**Electron affinity and ionisation energy of films with (0001) faces that contain germanium**

Here are electron affinity and ionisation energy of 10 films with (0001) faces that contain germanium. Every number comes from an r2SCAN calculation in GPAW.

```
crystal         crystal structure                               film  electron affinity (eV)  ionisation energy (eV)
Ge4Br(0001)                     –  13 Å, H-capped, Br at the surface                     5.6                   5.728
Si2Ge2F(0001)                   –   13 Å, H-capped, F at the surface                     6.7                   7.418
Si2Ge2Br(0001)                  –  13 Å, H-capped, Br at the surface                     5.0                   5.634
Si2Ge2H(0001)                   –   13 Å, H-capped, H at the surface                     3.6                   4.492
Ge(0001)                 P6_3/mmc                   16.5 Å, H-capped                     4.0                   4.294
Si2Ge2Cl(0001)                  –  13 Å, H-capped, Cl at the surface                     5.4                   6.138
GeO2(0001)                 P3_221                             11.4 Å                     4.4                   8.697
Ge3N4(0001)                P6_3/m                              7.7 Å                     5.0                   6.166
SiGe(0001)                  P-6m2                   12.9 Å, H-capped                     3.6                   4.510
Ge4H(0001)                      –   13 Å, H-capped, H at the surface                     4.3                   4.580
```

- Ionisation energy ranges from 4.294 eV for Ge(0001) to 8.697 eV for GeO2(0001).
- There is a positive tendency between electron affinity and ionisation energy. Where the electron affinity is larger, the ionisation energy is mostly higher too.
- Ge4Br(0001) and GeO2(0001) do not fit the tendency. The electron affinity of Ge4Br(0001) is larger (5.6 eV against 4.4 eV), while its ionisation energy is lower (5.728 eV against 8.697 eV).